Using MACE-MPA-0 in MACE 0.3.16, the density and volume per atom were calculated for 10 crystals of space group Cmcm that contain sulfur, and these values make up the table below. While the other values come from the calculations, the mean atomic mass is fixed by the formula of each crystal.

\begin{tabular}{lrrr}
\hline
crystal & mean atomic mass (u) & density (g/cm³) & volume per atom (Å³) \\
\hline
Ga2Tl2Te3S & 120.4 & 6.387 & 31.297 \\
CoPbSO & 78.5 & 7.232 & 18.036 \\
BaCaSO & 56.4 & 3.931 & 23.810 \\
BaMgSO & 52.4 & 4.150 & 20.977 \\
RbFe2S3 & 48.9 & 3.676 & 22.085 \\
SrScCuS3 & 48.7 & 4.010 & 20.175 \\
CaFeSO & 36.0 & 3.534 & 16.916 \\
MnSO4 & 25.2 & 3.234 & 12.921 \\
Na2SO4 & 20.3 & 2.557 & 13.178 \\
Li2SO4 & 15.7 & 2.532 & 10.299 \\
\hline
\end{tabular}

There is a tendency in the table for a higher mean atomic mass to go together with a larger volume per atom, even if not every crystal fits it. CoPbSO does not follow this trend, however: its mean atomic mass is higher than that of RbFe2S3 (78.5 u against 48.9 u), yet its volume per atom, 18.036 Å³, is smaller than the 22.085 Å³ of RbFe2S3. The volume per atom ranges from 10.299 Å³ for Li2SO4, which has the smallest volume per atom, up to 31.297 Å³ for Ga2Tl2Te3S, which has the largest volume per atom. Taking only the 7 crystals that contain oxygen, the mean volume per atom is 16.591 Å³, while for the remaining crystals it is 24.519 Å³.